Calculation of maximum zone-centre phonon frequency without LO shift and mean nearest-neighbour distance for crystals of space group Amm2

The maximum zone-centre phonon frequency without LO shift and mean nearest-neighbour distance of 8 crystals of space group Amm2 have been calculated with PET-MAD-S 1.6, using UPET. The results are collected in the following table. It should be kept in mind that the mean atomic mass is given by the formula alone.

| crystal | max. phonon at Γ, no LO shift (cm⁻¹) | mean nearest-neighbour distance (Å) | mean atomic mass (u) |
|---|---|---|---|
| Al3GeB5 | 942.71 | 1.954 | 23 |
| TiAl6Ru3 | 423.69 | 2.569 | 51 |
| Mg5ZnBiAsP2 | 403.04 | 2.500 | 53 |
| Zr3TiN2 | 543.37 | 2.183 | 58 |
| Ca2InAg | 185.35 | 3.083 | 76 |
| Ge7Sn | 275.24 | 2.488 | 78 |
| Ba3Mg2Zr3Sb10 | 259.14 | 2.992 | 108 |
| YCdSn2 | 183.15 | 3.029 | 110 |

A tendency is seen for the mean nearest-neighbour distance to fall as the maximum zone-centre phonon frequency without LO shift rises: a higher maximum zone-centre phonon frequency without LO shift mostly goes with a smaller mean nearest-neighbour distance. Against the trend, a higher maximum zone-centre phonon frequency without LO shift is found for TiAl6Ru3 than for Ge7Sn (423.69 cm⁻¹ and 275.24 cm⁻¹), whereas the mean nearest-neighbour distance of TiAl6Ru3 is larger: 2.569 Å, compared with 2.488 Å. For Al3GeB5 a maximum zone-centre phonon frequency without LO shift of 942.71 cm⁻¹ was obtained, the highest in the set, and for YCdSn2 one of 183.15 cm⁻¹, the lowest.